Crystals that contain titanium and their calculated density, density of states near the Fermi level and Fermi velocity

The density, density of states near the Fermi level and Fermi velocity given here for 6 crystals that contain titanium were obtained by calculation, with PBEsol as the method and VASP as the code. The mean atomic mass is taken from the chemical formula and does not depend on the calculations.

| crystal | density (g/cm³) | mean atomic mass (u) | DOS within 0.2 eV of the Fermi level (states/eV per atom) | mean Fermi velocity (×10⁵ m/s) |
|---|---|---|---|---|
| TiAgIr2 (P4/mmm) | 15.33 | 135 | 0.8 | 3.10 |
| TiGeSnC (Pmm2) | 5.51 | 63 | 0.6 | 3.84 |
| TiNbAsC (R3m) | 6.93 | 57 | 0.4 | 2.98 |
| TiNbSi2 (Heusler) | 5.47 | 49 | 1.0 | 3.41 |
| TiAl2Cu (Imm2) | 4.69 | 41 | 0.9 | 3.39 |
| TiVSi2 (Immm) | 4.80 | 39 | 0.6 | 4.11 |

Of the crystals in the table, TiAgIr2 has the highest density, at 15.33 g/cm³, and TiAl2Cu the lowest density, at 4.69 g/cm³. In general, a higher density goes along with a higher mean atomic mass in these crystals, with some exceptions. Not every pair fits the tendency. The density of TiNbAsC (6.93 g/cm³) is higher than that of TiGeSnC (5.51 g/cm³), but the mean atomic mass of TiNbAsC, 57 u, is lower than the 63 u found for TiGeSnC. With a volume per atom of 18.9 Å³ against 13.6 Å³, the atoms of TiGeSnC take up more room than those of TiNbAsC. As density is the mean atomic mass divided by this volume, it is this difference that makes TiGeSnC the less dense crystal despite its heavier atoms.